Calculated with PBE+D3(BJ) in CP2K 2026.2, the density, band gap and lattice parameter a of 13 crystals of space group R3 are summarized in the following table. Unlike the other columns, the mean atomic mass is obtained from the formula rather than from the calculations.

| crystal | mean atomic mass (u) | density (g/cm³) | band gap (eV) | a (Å) |
|---|---|---|---|---|
| Ca3SiGe5 | 57 | 4.148 | 0.000 | 6.94 |
| Ag3SI | 97 | 7.032 | 0.527 | 6.88 |
| AlGaIn2Se6 | 80 | 5.674 | 0.000 | 6.70 |
| Sn3Se5S | 87 | 5.720 | 0.309 | 6.66 |
| AlGa2InSe6 | 76 | 5.603 | 0.000 | 6.61 |
| Li3SI | 36 | 2.971 | 3.664 | 6.57 |
| Sn3SeS5 | 66 | 4.763 | 0.775 | 6.46 |
| CdGeCl6 | 50 | 3.277 | 2.256 | 6.37 |
| AlGa2InS6 | 47 | 4.186 | 0.925 | 6.23 |
| MgZnCd2Sn4O12 | 49 | 6.480 | 1.236 | 5.48 |
| MgZnSn2O6 | 42 | 5.975 | 1.693 | 5.36 |
| AlGa2InO6 | 38 | 6.076 | 2.418 | 5.11 |
| LuAl2GaO6 | 39 | 6.498 | 4.033 | 5.10 |

Crystals with a larger band gap tend to have a smaller lattice parameter a. One departure from this trend involves Li3SI and MgZnCd2Sn4O12: although the band gap of Li3SI is larger (3.664 eV versus 1.236 eV), its lattice parameter a, 6.57 Å, is larger than that of MgZnCd2Sn4O12, 5.48 Å.

The 4 crystals that contain oxygen have a mean lattice parameter a of 5.26 Å, compared with 6.60 Å for the rest. Moving down the group in the series AlGa2InO6 5.11 Å, AlGa2InS6 6.23 Å, AlGa2InSe6 6.61 Å, the lattice parameter a rises at every step. At 6.94 Å, the lattice parameter a of Ca3SiGe5 is the largest in the table. That of LuAl2GaO6, 5.10 Å, is the smallest.